### A look at distance to the site's neighbours and change in volume per atom across silver-doped crystals

We calculated distance to the site's neighbours and change in volume per atom for 11 silver-doped crystals with PBE, using VASP 6.6.1, and put the results in the table below.

\begin{tabular}{lrrrr}
\hline
crystal & crystal structure & defect & mean distance to neighbours (Å) & change in volume (\%) \\
\hline
InHg & R-3m & Ag-doped, cell of 32 atoms & 3.0714 & -0.430 \\
HgTe & P3\_221 & Ag-doped, cell of 24 atoms & 2.7595 & -3.929 \\
Mg3PbTe2Se2 & R3m & Ag-doped, cell of 32 atoms & 2.9240 & 0.039 \\
NiSi & Pnma & Ag-doped, cell of 32 atoms & 2.6024 & 2.492 \\
Fe & bcc & Ag-doped, cell of 32 atoms & 2.5559 & 2.769 \\
CaF2 & Pnma & Ag-doped, cell of 24 atoms & 2.3612 & 0.398 \\
ZnS & P6\_3mc & Ag-doped, cell of 32 atoms & 2.4778 & 0.896 \\
Pt & fcc & Ag-doped, cell of 27 atoms & 2.8094 & 0.283 \\
Cu2ZnSnSe4 & I-4 & Ag-doped, cell of 32 atoms & 2.6186 & 1.547 \\
K2MnTe2 & Ibam & Ag-doped, cell of 30 atoms & 2.8730 & -0.329 \\
PdIr2 & I4/mmm & Ag-doped, cell of 27 atoms & 2.7706 & 0.621 \\
\hline
\end{tabular}

Distance to the site's neighbours and change in volume per atom mostly pull in opposite directions in this table. Ag-doped Mg3PbTe2Se2 and Ag-doped HgTe don't follow the trend. The distance to the site's neighbours of Ag-doped Mg3PbTe2Se2 is 2.9240 Å, that of Ag-doped HgTe 2.7595 Å, yet Ag-doped Mg3PbTe2Se2 has the larger change in volume per atom: 0.039 % against -3.929 %. Averaged over the 3 crystals that contain tellurium, change in volume per atom comes to -1.406 %. For all the others it's 1.072 %. Ag-doped HgTe and Ag-doped PdIr2 show that matching distance to the site's neighbours doesn't mean matching change in volume per atom: 2.7595 Å and 2.7706 Å for distance to the site's neighbours, but -3.929 % and 0.621 % for change in volume per atom.